Calculated density of states near the Fermi level and Fermi velocity of crystals that contain silicon

We calculated the density of states near the Fermi level and Fermi velocity of 9 crystals that contain silicon with revPBE, using Elk, and collected the results in the table below. All structures had been relaxed with PBEsol before these calculations. Mean atomic masses were taken from the formulas rather than calculated.

```
crystal	DOS within 0.2 eV of the Fermi level (states/eV per atom)	mean atomic mass (u)	mean Fermi velocity (×10⁵ m/s)
SiGe (NiAs type)	0.341	50.4	11.954
BaSi2 (P-3m1)	0.381	64.5	5.676
CoSi (NiAs type)	0.495	43.5	5.332
Li3Si (Cu3Au type)	0.518	12.2	6.459
CoSi (rock salt)	0.713	43.5	4.486
CoSi (CsCl type)	0.848	43.5	2.570
CoSi (P6_3/mmc)	0.853	43.5	3.478
Ir3Si (Cu3Au type)	0.933	151.2	2.956
HgRu2Si (P4/mmm)	1.065	107.7	3.167
```

Where the Fermi velocity is higher, the density of states near the Fermi level is usually lower. HgRu2Si and CoSi (CsCl type) are an exception. HgRu2Si has a higher Fermi velocity than CoSi (CsCl type) (3.167 ×10⁵ m/s and 2.570 ×10⁵ m/s), but a higher density of states near the Fermi level (1.065 states/eV per atom and 0.848 states/eV per atom). The highest density of states near the Fermi level belongs to HgRu2Si (1.065 states/eV per atom), the lowest density of states near the Fermi level to SiGe (0.341 states/eV per atom).